The table below gives the work function and density of states near the Fermi level of 8 films with (100) faces. All values were calculated with AM05 in SIESTA. Structural relaxation was done beforehand, with PBEsol.

| crystal | crystal structure | film | work function (eV) | DOS within 0.2 eV of the Fermi level (states/eV per atom) |
|---|---|---|---|---|
| AgAuPdSn(100) | Pmn2_1 | 7.0 Å | 4.63 | 0.490 |
| NiPdSi2(100) | Pmn2_1 | 5.1 Å | 4.39 | 0.378 |
| PdPtGe2(100) | Pmn2_1 | 5.5 Å | 4.42 | 0.509 |
| Ti2Pd(100) | I4/mmm | 4.6 Å | 3.20 | 1.583 |
| Ta2WMo2(100) | C2/m | 19.4 Å | 3.55 | 0.582 |
| LuNi2B2C(100) | I4/mmm | 5.1 Å | 3.90 | 0.511 |
| YRu2P2(100) | I4/mmm | 6.0 Å | 3.90 | 0.567 |
| La3Sc(100) | Imm2 | 3.6 Å | 1.75 | 2.672 |

Crystals with a larger work function mostly have a lower density of states near the Fermi level. The tendency does not hold for AgAuPdSn(100) and NiPdSi2(100). With 4.63 eV against 4.39 eV, AgAuPdSn(100) has the larger work function, but with 0.490 states/eV per atom against 0.378 states/eV per atom, its density of states near the Fermi level is higher. If we separate the 4 crystals that contain palladium from the rest, their mean work function is 4.16 eV, against 3.27 eV for the rest. The largest work function in the table belongs to AgAuPdSn(100), at 4.63 eV. The smallest belongs to La3Sc(100), at 1.75 eV.